Calculations with PBE in CP2K 2026.2 gave the work function and density of states near the Fermi level of 9 films that contain scandium, which the table reports. The structures used here come from a prior relaxation with PBEsol.

```
crystal,crystal structure,film,work function (eV),DOS within 0.2 eV of the Fermi level (states/eV per atom)
YSc2N3(10-10),P-3m1,8.5 Å,3.614,0.37
Li2ScAg2(110),C2/m,3.5 Å,2.808,0.75
Sc3Al2Ni3(111),–,"10 Å, Ni at the surface",4.337,0.82
ScAl3(111),Cu3Au type,11.8 Å,4.543,0.47
Sc2Hf3Ni5Si5(110),–,"10 Å, Sc at the surface",3.692,0.57
ScTaC2(11-20),R-3m,6.3 Å,3.533,0.19
Sc5ZrAl3(10-10),–,"13 Å, Zr at the surface",4.012,1.28
ScIn3(111),Cu3Au type,12.9 Å,4.035,0.55
ScCd(110),CsCl type,7.4 Å,3.874,1.27
```

The table shows no clear relation between the density of states near the Fermi level and the work function. Of all entries, ScAl3(111) has the largest work function (4.543 eV) and Li2ScAg2(110) the smallest work function (2.808 eV).